# Calculated distance to the site's neighbours and change in volume per atom across point defects in crystals that contain tungsten

Listed below are 19 point defects in crystals that contain tungsten, each with its distance to the site's neighbours and change in volume per atom as calculated with PET-OMat-S in UPET.

| crystal | crystal structure | defect | mean distance to neighbours (Å) | change in volume (%) |
|---|---|---|---|---|
| HfWO5 | Pmc2_1 | 5% P | 2.4627 | -2.468 |
| TiWBSe | P-6m2 | S-doped, cell of 32 atoms | 2.5886 | -0.929 |
| Nb2W | P-3m1 | V-doped, +1% biaxial strain in the (0001) plane, cell of 27 atoms | 2.8245 | -0.392 |
| WMoN2 | P6_3/mmc | Ti-doped, cell of 32 atoms | 2.2097 | -0.350 |
| TaW2Mo2N5 | P-6m2 | 5% C | 2.1923 | 0.045 |
| Al5PtW2 | P4/mmm | Ga-doped, cell of 32 atoms | 2.8295 | 0.114 |
| V2W5N7 | Amm2 | 14.3% C | 2.1832 | 0.302 |
| FeW3 | Fm-3m | Ru-doped, cell of 32 atoms | 2.6841 | 0.525 |
| WSBr | F-43m | 12.5% Te | 2.8443 | 0.702 |
| TaW2 | Fmmm | 12.5% Nb, −1.2% biaxial strain in the (001) plane | 2.9707 | 0.750 |
| W3MoO12 | P4 | 4.17% N | 1.8364 | 0.902 |
| WMo2 | CdI2 type | 11.1% Zr | 2.8007 | 1.033 |
| WMoO6 | P4mm | F-doped, cell of 32 atoms | 2.0588 | 1.081 |
| Li2ZrWO6 | R3 | Ta-doped, cell of 40 atoms | 1.9999 | 1.324 |
| WMo4 | C2/m | 12.5% Ta | 2.7689 | 1.334 |
| Al5CuWMo | P4/mmm | Hf-doped, cell of 32 atoms | 2.7664 | 1.687 |
| Nb2WMo | Pmm2 | 12.5% Pb | 3.0438 | 1.900 |
| HgWTeO6 | P-42_1m | V-doped, cell of 36 atoms | 1.8803 | 2.300 |
| WB2 | P6_3/mmc | 3.12% Ga | 1.9253 | 2.712 |

Between W3MoO12 with 4.17% N and Nb2WMo with 12.5% Pb lies the full spread in distance to the site's neighbours, from 1.8364 Å to 3.0438 Å. Across these crystals, the distance to the site's neighbours does not follow the change in volume per atom in any evident way. Despite almost equal changes in volume per atom, 1.324 % for Ta-doped Li2ZrWO6 and 1.334 % for WMo4 with 12.5% Ta, the two differ clearly in distance to the site's neighbours: 1.9999 Å against 2.7689 Å.